Crystals that contain aluminium: band gaps

The 9 crystals that contain aluminium in the table below were treated with PBE0 in VASP 6.6.1, and their calculated band gaps are listed. The structures were not relaxed in this step but had already been optimised with PBE. The mean atomic mass given in the table is derived from the composition alone and is not a result of the calculations.

<table>
<tr><th>crystal</th><th>structure</th><th>mean atomic mass (u)</th><th>band gap (eV)</th></tr>
<tr><td>Sc2Al3BN6</td><td>P3m1</td><td>22</td><td>4.334</td></tr>
<tr><td>AlB2AsP2</td><td>P3m1</td><td>31</td><td>1.981</td></tr>
<tr><td>Nb3AlGa2N8</td><td>Pm</td><td>40</td><td>3.396</td></tr>
<tr><td>Al2AsP</td><td>P3m1</td><td>40</td><td>3.101</td></tr>
<tr><td>LaAl2BiO6</td><td>P4/nbm</td><td>50</td><td>4.717</td></tr>
<tr><td>Al4SbAs3</td><td>P-43m</td><td>57</td><td>2.148</td></tr>
<tr><td>AlGaIn2As4</td><td>Fmm2</td><td>78</td><td>1.561</td></tr>
<tr><td>AlIn4BiP4</td><td>Cm</td><td>82</td><td>0.564</td></tr>
<tr><td>GaAlSb2</td><td>P3m1</td><td>85</td><td>1.429</td></tr>
</table>

- The mean atomic mass broadly decreases as the band gap increases across the table.
- The comparison of LaAl2BiO6 with AlB2AsP2 runs counter to this trend. Although LaAl2BiO6 has the larger band gap of the two (4.717 eV against 1.981 eV), its mean atomic mass is higher (50 u against 31 u).
- The largest band gap in the table is that of LaAl2BiO6 (4.717 eV), and the smallest is that of AlIn4BiP4 (0.564 eV).